The table gives the volume per atom, minimum optical phonon frequency and maximum zone-centre phonon frequency without LO shift calculated for 15 crystals of space group P4mm. The calculations were performed with VASP at the PBE+D3(BJ) level. The mean atomic mass is included for reference and is derived from the chemical formula rather than from the calculations.

| crystal | volume per atom (Å³) | min. optical phonon at Γ (cm⁻¹) | mean atomic mass (u) | max. phonon at Γ, no LO shift (cm⁻¹) |
|---|---|---|---|---|
| Au2ICl | 25.1 | -96.02 | 139.1 | 180 |
| Li2ICl | 22.3 | 114.40 | 44.1 | 355 |
| Cu2ICl | 21.6 | 41.67 | 72.4 | 203 |
| AuSbS2 | 21.5 | 58.41 | 95.7 | 319 |
| LuScI2O2 | 21.3 | 37.02 | 84.3 | 547 |
| Sb2IBrO2 | 21.3 | -26.97 | 80.4 | 450 |
| TlSbO2 | 18.6 | 79.51 | 89.5 | 449 |
| ZnPb3O4 | 18.4 | 28.65 | 93.9 | 477 |
| Ca2H2BrCl | 17.5 | 108.88 | 32.9 | 1030 |
| MgSn3O4 | 17.2 | 36.28 | 55.6 | 628 |
| KNbSb2O6 | 15.8 | -134.61 | 47.2 | 827 |
| CuSnO2 | 15.3 | 149.04 | 53.6 | 521 |
| LiBiO2 | 13.8 | 217.77 | 62.0 | 476 |
| GaCuO2 | 12.3 | 88.52 | 41.3 | 518 |
| LiAsO2 | 11.8 | -102.92 | 28.5 | 596 |

In most cases, the maximum zone-centre phonon frequency without LO shift is lower where the volume per atom is larger. An exception is found for Ca2H2BrCl and GaCuO2. The volume per atom of Ca2H2BrCl is larger (17.5 Å³ against 12.3 Å³), yet its maximum zone-centre phonon frequency without LO shift is higher (1030 cm⁻¹ against 518 cm⁻¹). A further exception is found for LuScI2O2 and LiBiO2. Although the volume per atom of LuScI2O2 is larger (21.3 Å³ against 13.8 Å³), its maximum zone-centre phonon frequency without LO shift is higher (547 cm⁻¹ against 476 cm⁻¹). As is conventional, imaginary phonon frequencies are reported as negative numbers in the table. A structure for which such a frequency is found is not stable in this form.